A table of density and band gap for crystals of space group Pm that contain oxygen

We start with a table of 17 crystals of space group Pm that contain oxygen. Its columns show the density and band gap, each calculated with VASP 6.6.1 at the PBEsol level.

```
crystal,density (g/cm³),band gap (eV)
ZrTiWMoO8,6.623,0.000
Hf2NbWO8,8.830,0.000
TiV3O8,2.887,0.000
HfTi2WO8,7.303,0.000
Mg3Cu5O8,4.736,0.000
LaScTiBiO6,6.338,0.000
Mg3Cd5O8,5.463,0.549
NaCuH2O2,3.542,0.621
ZnSnO2,6.028,0.693
TaPSe2O2,5.729,1.566
MgSc2In2CdO8,5.278,1.643
LuY3S3O3,5.356,1.966
Pb2TeSeO6,7.352,2.484
Ti3SiO8,2.697,2.601
Zr2HfSiO8,6.265,2.746
Sr2SeSO6,4.375,3.719
LaLu4Y3O12,7.944,4.322
```

If you compare the density with the band gap, you will not find any clear pattern here. Two crystals can share nearly the same density and still differ in band gap: HfTi2WO8 has 7.303 g/cm³ and 0.000 eV, while Pb2TeSeO6 has 7.352 g/cm³ and 2.484 eV. The mean band gap is 0.000 eV for the 3 crystals that contain tungsten, and 1.636 eV for those that do not.